The table below lists the formation energy, density and volume per atom of 8 crystals that contain gallium, as calculated with MACE-MPA-0 in MACE.

| crystal | structure | formation energy (eV/atom) | density (g/cm³) | volume per atom (Å³) |
|---|---|---|---|---|
| AlGaB2N4 | Amm2 | -0.790 | 4.35 | 8.3 |
| AlGaIn2As2P2 | Fmm2 | -0.336 | 4.48 | 25.0 |
| Ga2AsP | F-43m | -0.386 | 4.59 | 22.2 |
| GaInAsP | C2 | -0.302 | 4.81 | 25.1 |
| ScGaO3 | R32 | -2.794 | 4.92 | 11.0 |
| GaCuBTe4 | I-4 | -0.048 | 5.81 | 26.7 |
| GdGa3O6 | C2/m | -2.354 | 5.97 | 12.9 |
| GaTlTeSe | Fmmm | -0.481 | 6.50 | 30.7 |

In general, the volume per atom is larger where the formation energy is higher. A counterexample is AlGaIn2As2P2, whose formation energy (-0.336 eV/atom) is higher than that of GaTlTeSe (-0.481 eV/atom) but whose volume per atom (25.0 Å³) is smaller than the value for GaTlTeSe (30.7 Å³).